# Density of states near the Fermi level and distance to the site's neighbours in a set of gallium-doped crystals

Here are density of states near the Fermi level and distance to the site's neighbours for 9 gallium-doped crystals. Every value was calculated with PBEsol, using the unnamed plane-wave code.

\begin{tabular}{lrrrr}
\hline
crystal & crystal structure & defect & DOS within 0.4 eV of the Fermi level (states/eV per atom) & mean distance to neighbours (Å) \\
\hline
ZrB2 & P6/mmm & Ga-doped, cell of 24 atoms & 0.11 & 2.004 \\
Si2GeSnC2 & Imm2 & Ga-doped, cell of 30 atoms & 0.15 & 2.005 \\
CoNiSi2 & Pmc2\_1 & Ga-doped, cell of 32 atoms & 0.37 & 2.468 \\
W3Si5Ge & Fmm2 & Ga-doped, cell of 27 atoms & 0.18 & 2.654 \\
ZrTiSi2 & Pmn2\_1 & Ga-doped, cell of 32 atoms & 0.39 & 2.667 \\
PdPtSi2 & Pmc2\_1 & Ga-doped, cell of 32 atoms & 0.29 & 2.677 \\
Ti2Si3Ge & C2 & Ga-doped, cell of 36 atoms & 0.38 & 2.682 \\
TiTaAl4 & Amm2 & Ga-doped, cell of 36 atoms & 0.43 & 2.796 \\
Zr2InC & P6\_3/mmc & Ga-doped, cell of 32 atoms & 0.34 & 3.215 \\
\hline
\end{tabular}

There is a tendency for density of states near the Fermi level and distance to the site's neighbours to rise together: where the density of states near the Fermi level is higher, the distance to the site's neighbours is usually larger too. Ga-doped ZrTiSi2 goes against this: its density of states near the Fermi level is higher than that of Ga-doped Zr2InC (0.39 states/eV per atom against 0.34 states/eV per atom), yet its distance to the site's neighbours is smaller, 2.667 Å against 3.215 Å. Ga-doped TiTaAl4 has the highest density of states near the Fermi level here (0.43 states/eV per atom), and Ga-doped ZrB2 the lowest (0.11 states/eV per atom).